**Results for crystals of space group R3m: minimum direct gaps**

Listed below are the minimum direct gaps of 9 crystals of space group R3m, as calculated with G0W0@LDA using ABINIT. Structural relaxation was carried out with PBE before the calculations reported here. Mean atomic masses were obtained from the chemical formulas rather than from the calculations.

```
crystal  mean atomic mass (u)  minimum direct gap (eV)
KNbSe3                     74                     1.26
CsGeCl3                    62                     3.70
Ga2AsP                     61                     1.18
AlInP2                     51                     2.06
Al2AsP                     40                     2.57
KNbO3                      36                     4.99
NaNbO3                     33                     5.09
LiNbO3                     30                     5.52
KNO3                       20                     7.17
```

Of the crystals listed, KNO3 has the largest minimum direct gap (7.17 eV) and Ga2AsP the smallest minimum direct gap (1.18 eV). The mean atomic masses and minimum direct gaps in the table are broadly anticorrelated: crystals with a higher mean atomic mass mostly show a smaller minimum direct gap. This trend is not followed by CsGeCl3 and AlInP2. For CsGeCl3, the mean atomic mass is 62 u and the minimum direct gap is 3.70 eV, while for AlInP2 they are 51 u and 2.06 eV. Thus the mean atomic mass of CsGeCl3 is higher, but its minimum direct gap is larger. Descending the group in the series LiNbO3 5.52 eV, NaNbO3 5.09 eV, KNbO3 4.99 eV leads to a lower minimum direct gap at every step.